Data on lattice parameter c and density for crystals of space group P2 that contain oxygen

The table below holds the lattice parameter c and density of 11 crystals of space group P2 that contain oxygen, obtained from r2SCAN calculations performed in GPAW 26.7.0. The mean atomic mass requires no calculation, as the formula determines it.

| crystal | c (Å) | density (g/cm³) | mean atomic mass (u) |
|---|---|---|---|
| MgCdW2O8 | 5.011 | 7.441 | 52.7 |
| HfGe2SnO8 | 5.031 | 7.457 | 47.5 |
| Hf2GeSnO8 | 5.091 | 8.289 | 56.4 |
| Hf3SnO8 | 5.219 | 8.904 | 65.2 |
| LaLuTaNbO8 | 5.364 | 7.713 | 59.6 |
| LaYTaNbO8 | 5.398 | 6.700 | 52.5 |
| TiSiGeO6 | 5.436 | 2.697 | 27.2 |
| ZrHfGe2O8 | 5.606 | 6.164 | 45.2 |
| HfSiGeO6 | 5.628 | 3.819 | 41.7 |
| ZrSiGeO6 | 5.647 | 2.915 | 32.0 |
| Hf2TiGeO8 | 5.700 | 6.723 | 50.5 |

The lattice parameter c spans from 5.011 Å for MgCdW2O8 to 5.700 Å for Hf2TiGeO8. A higher density mostly goes with a smaller lattice parameter c. Hf2TiGeO8 departs from this trend: its density of 6.723 g/cm³ exceeds the 2.697 g/cm³ of TiSiGeO6, yet its lattice parameter c of 5.700 Å is larger than the 5.436 Å of TiSiGeO6. Going down the group for the varied element, the lattice parameter c changes direction along the way (TiSiGeO6 5.436 Å, ZrSiGeO6 5.647 Å, HfSiGeO6 5.628 Å).